Listed in the table are the surface energy and mean nearest-neighbour distance of 13 films with (001) faces, computed with PET-OMat-S using the UPET 0.3.1 code.

| crystal | crystal structure | film | surface energy (J/m²) | mean nearest-neighbour distance (Å) |
|---|---|---|---|---|
| BaCl2(001) | Pnma | 18.7 Å | 0.209 | 3.112 |
| ZnS(001) | P4_2/mnm | 11.4 Å | 0.438 | 2.291 |
| BaPtAs(001) | P2_13 | 6.8 Å | 0.560 | 2.691 |
| OsSe2(001) | Pa-3 | 11.9 Å | 1.054 | 2.438 |
| LaLuO3(001) | Pnma | 11.6 Å | 1.109 | 2.212 |
| ZrN(001) | rock salt | 20.5 Å | 1.169 | 2.264 |
| Al9Pt2(001) | P2_1/c | 8.8 Å | 1.189 | 2.534 |
| Al3Ru2(001) | I4/mmm | 7.1 Å | 1.212 | 2.539 |
| TaNb2C3(001) | I4/mmm | 20.0 Å | 1.222 | 2.199 |
| TiAu4(001) | I4/m | 4.0 Å | 1.238 | 2.700 |
| MgAl2Cu(001) | Cmcm | 7.1 Å | 1.362 | 2.539 |
| Hf2Au(001) | I4/mmm | 11.5 Å | 2.343 | 2.928 |
| Ti2NbN3(001) | Immm | 9.1 Å | 2.354 | 2.084 |

Ti2NbN3(001) stands out with the highest surface energy in the table (2.354 J/m²), while the lowest surface energy belongs to BaCl2(001) (0.209 J/m²). We looked for a connection between surface energy and mean nearest-neighbour distance in these data but found none that is clear.